The table below gives the change in volume per atom, substitution energy and distance to the site's neighbours for 7 aluminium-doped crystals. All values were obtained from MACE-MPA-0 calculations carried out in MACE.

| crystal | crystal structure | defect | change in volume (%) | substitution energy (eV) | mean distance to neighbours (Å) |
|---|---|---|---|---|---|
| TiSi4C5 | Cm | Al-doped, cell of 30 atoms | 1.12 | 0.674 | 2.0505 |
| CaHgGeSe3 | P-6 | Al-doped, cell of 36 atoms | -1.12 | -1.509 | 2.3105 |
| NaSnP | P6_3mc | Al-doped, cell of 24 atoms | -0.79 | 0.013 | 2.3787 |
| Fe5SiB2 | I4/mcm | Al-doped, cell of 32 atoms | 1.18 | 0.825 | 2.4223 |
| Mg3ZnS4 | P-6m2 | Al-doped, cell of 32 atoms | -0.46 | -0.049 | 2.4376 |
| TiMoSi | Ima2 | Al-doped, cell of 24 atoms | 1.07 | 1.232 | 2.5964 |
| TiSi | Pnma | Al-doped, cell of 32 atoms | 0.68 | 0.924 | 2.6187 |

Among the crystals considered, Al-doped Fe5SiB2 has the largest change in volume per atom (1.18 %), whereas Al-doped CaHgGeSe3 has the smallest change in volume per atom (-1.12 %). The substitution energy and the change in volume per atom are positively correlated: where the substitution energy is higher, the change in volume per atom is usually larger too. This trend is not without exceptions. Al-doped TiMoSi has a higher substitution energy than Al-doped Fe5SiB2 (1.232 eV against 0.825 eV), yet its change in volume per atom is smaller (1.07 % against 1.18 %). The 4 crystals that contain silicon have a mean change in volume per atom of 1.01 %, compared with -0.79 % for the remaining crystals. Only neutral defects are considered here, and the energies assume that atoms are exchanged with the pure elements.